This table gives the band gap and maximum atomic spin moment of 16 crystals that contain potassium. The figures were calculated, using r2SCAN within the unnamed code. Structural relaxation was carried out earlier with PBEsol and not repeated for these calculations. The mean atomic mass is simply read off from the formula of each crystal, not obtained from the calculations.

```
crystal,structure,band gap (eV),mean atomic mass (u),max. spin moment of an atom (μB)
K2CuF4,I4/mmm,0.20,31,0.736
KCrSbO3,Imm2,0.00,43,2.409
KCrF3,I4/mcm,0.00,30,3.245
KNaNiF4,I4mm,3.42,28,1.669
KYCoO3,Imm2,0.48,39,0.886
K4MoPbCl12,R-3m,0.00,49,1.299
KV2O5,Pmmn,0.56,28,0.394
K2MnF4,I4/mmm,3.00,30,4.175
KNiF3,I4/mcm,2.55,31,1.744
K3CeF6,Fm-3m,0.53,37,0.921
KCrBiO3,Imm2,0.00,58,2.441
KEuHfNbO6,P4/nmm,0.00,56,6.736
KZr2FeO6,Amm2,1.37,37,3.667
K2RhF6,P-3m1,0.31,33,0.587
KFe2As2,I4/mmm,0.00,60,1.394
K2MnCoF6,P4/mmm,0.00,31,4.106
```

For the maximum atomic spin moment, the extremes are KEuHfNbO6 (6.736 μB) and KV2O5 (0.394 μB), the former being the largest and the latter the smallest. Sorting the crystals by maximum atomic spin moment does not bring any clear order to the band gap. Although K2MnF4 and K2MnCoF6 are almost matched in maximum atomic spin moment (4.175 μB versus 4.106 μB), they are well apart in band gap (3.00 eV versus 0.00 eV).